**Data set: birefringence and longitudinal speed of sound of crystals that contain nitrogen**

The table below gives calculated birefringence and longitudinal speed of sound for 10 crystals that contain nitrogen, obtained with PBEsol as implemented in the unnamed plane-wave code.

| crystal | birefringence, extraordinary less ordinary index | longitudinal speed of sound (km/s) |
|---|---|---|
| Si3N4 (P6_3/m) | 0.0192 | 11.208 |
| Si5GeN8 (I-4) | 0.0005 | 10.527 |
| AlN (zinc blende) | 0.0000 | 10.514 |
| Mg2SiGeN4 (I-4) | 0.0818 | 8.604 |
| Al3InN4 (P-43m) | 0.0000 | 8.289 |
| Ca3LiMgB3N6 (R-3m) | −0.0369 | 7.725 |
| Zr3Si3N8 (R3) | −0.0524 | 7.306 |
| ScInN2 (R-3m) | −0.0804 | 7.220 |
| ScInN2 (Fd-3m) | 0.0000 | 7.219 |
| ZrZnN2 (P3m1) | −0.3102 | 6.966 |

Of the crystals listed, ZrZnN2 has the lowest birefringence (-0.3102) and Mg2SiGeN4 the highest (0.0818). On the whole, birefringence and longitudinal speed of sound rise together: where the birefringence is higher, the longitudinal speed of sound tends to be higher as well. Mg2SiGeN4 and Si5GeN8 go against this tendency. The birefringence of Mg2SiGeN4 is higher (0.0818 compared with 0.0005), but its longitudinal speed of sound, at 8.604 km/s, is lower than the 10.527 km/s of Si5GeN8.